Using PBE as implemented in PySCF, we obtain the band gap and ionisation energy of 7 films with (001) faces, shown in the table. A relaxation with r2SCAN provides the crystal structures used here.

```json
[
  {"crystal": "LiBr(001)", "crystal structure": "rock salt", "film": "8.3 Å", "band gap (eV)": 5.004, "ionisation energy (eV)": 6.812},
  {"crystal": "BaO2(001)", "crystal structure": "I4/mmm", "film": "3.4 Å", "band gap (eV)": 2.521, "ionisation energy (eV)": 4.185},
  {"crystal": "BaSe(001)", "crystal structure": "rock salt", "film": "10.0 Å", "band gap (eV)": 2.075, "ionisation energy (eV)": 4.233},
  {"crystal": "SrTe(001)", "crystal structure": "rock salt", "film": "13.4 Å", "band gap (eV)": 2.068, "ionisation energy (eV)": 4.116},
  {"crystal": "CsI3(001)", "crystal structure": "Pnma", "film": "15.1 Å", "band gap (eV)": 1.863, "ionisation energy (eV)": 5.963},
  {"crystal": "SnS2(001)", "crystal structure": "Fd-3m", "film": "7.9 Å", "band gap (eV)": 0.987, "ionisation energy (eV)": 5.894},
  {"crystal": "InAs(001)", "crystal structure": "Pa-3", "film": "11.3 Å", "band gap (eV)": 0.394, "ionisation energy (eV)": 4.652}
]
```

The band gap ranges from 0.394 eV for InAs(001) to 5.004 eV for LiBr(001). Knowing the band gap of a crystal here says little about its ionisation energy.